**Computed volume per atom, band gap, density and lattice parameter c for crystals with the wurtzite structure**

Here we report calculated volume per atom, band gap, density and lattice parameter c for 10 crystals with the wurtzite structure. All values come from LDA calculations run in VASP.

| crystal | volume per atom (Å³) | band gap (eV) | density (g/cm³) | c (Å) |
|---|---|---|---|---|
| HgTe | 33.639 | 0.00 | 8.1 | 7.48 |
| GePb | 31.073 | 0.00 | 7.5 | 7.31 |
| SnC | 15.592 | 1.14 | 7.0 | 5.78 |
| GaN | 11.091 | 2.11 | 6.3 | 5.14 |
| InSb | 33.698 | 0.00 | 5.8 | 7.50 |
| GaAs | 22.067 | 0.52 | 5.4 | 6.52 |
| GeTe | 32.129 | 0.16 | 5.2 | 5.98 |
| GaP | 19.633 | 1.30 | 4.3 | 6.27 |
| SiGe | 21.068 | 0.33 | 4.0 | 6.43 |
| AlAs | 22.483 | 1.63 | 3.8 | 6.55 |

Broadly, where the volume per atom is larger, the band gap is smaller. One exception is given by AlAs and SnC: the volume per atom is larger for AlAs (22.483 Å³) than for SnC (15.592 Å³), while the band gap is larger for AlAs (1.63 eV) than for SnC (1.14 eV). Splitting the table, we find a mean band gap of 1.31 eV for the 3 crystals that contain gallium and of 0.47 eV for all others. GaAs (22.067 Å³) and AlAs (22.483 Å³) match closely in volume per atom. Their band gap, however, is 0.52 eV and 1.63 eV, respectively.